**Results for crystals that contain arsenic, bulk modulus and elastic constant C13**

This table covers 7 crystals that contain arsenic. For each, the bulk modulus and elastic constant C13 were computed with PET-OMAD-S. UPET was used.

\begin{tabular}{lrrr}
\hline
crystal & structure & bulk modulus (GPa) & C13 (GPa) \\
\hline
Cd2AsCl & R3m & 29.4 & 13.6 \\
GaIn4Sb3As2 & R3m & 45.5 & 26.7 \\
Zn4InAs3 & P4/mmm & 47.8 & 29.6 \\
AlGaSbAs & R3m & 54.3 & 30.5 \\
AlIn6As7 & I-4m2 & 55.2 & 43.8 \\
In3As2P & P3m1 & 55.9 & 31.2 \\
GaBAs2 & P3m1 & 89.0 & 40.7 \\
\hline
\end{tabular}

The bulk modulus ranges from 29.4 GPa for Cd2AsCl to 89.0 GPa for GaBAs2. A tendency is seen between elastic constant C13 and bulk modulus. Where the elastic constant C13 is higher, the bulk modulus is mostly higher too. One exception is AlIn6As7 compared with In3As2P: AlIn6As7 has the higher elastic constant C13 of the two (43.8 GPa against 31.2 GPa), yet its bulk modulus is lower (55.2 GPa against 55.9 GPa). If only the 3 crystals that contain gallium are taken, the mean bulk modulus is 62.9 GPa. For the others, the mean is 47.1 GPa.